### Computed band gap and lattice parameter b for crystals of space group Fddd that contain oxygen

The table below lists the band gap and lattice parameter b of 12 crystals of space group Fddd that contain oxygen, all calculated with PBE in VASP.

| crystal | band gap (eV) | b (Å) |
|---|---|---|
| SiO2 | 5.59 | 9.519 |
| Na2SO4 | 4.95 | 9.957 |
| Na2SeO4 | 3.33 | 10.351 |
| Na2TeO4 | 2.28 | 10.821 |
| SrMn2O4 | 1.75 | 9.232 |
| CaMn2O4 | 1.56 | 9.100 |
| Na2PtO3 | 1.45 | 9.070 |
| MgMn2O4 | 1.06 | 8.155 |
| Mn2CdO4 | 0.90 | 8.350 |
| LiAuO | 0.72 | 8.567 |
| Mn2HgO4 | 0.32 | 8.252 |
| MgNi2O4 | 0.00 | 8.073 |

A larger band gap tends to go with a larger lattice parameter b in this table. One pair that breaks the pattern is SiO2 and Na2TeO4. Although SiO2 has a larger band gap (5.59 eV, compared with 2.28 eV for Na2TeO4), its lattice parameter b is smaller (9.519 Å, compared with 10.821 Å). Where only one element changes, going down a group of the periodic table, the lattice parameter b climbs each time (MgMn2O4 8.155 Å, CaMn2O4 9.100 Å, SrMn2O4 9.232 Å). As a rule, PBE gives band gaps that are smaller than the measured ones.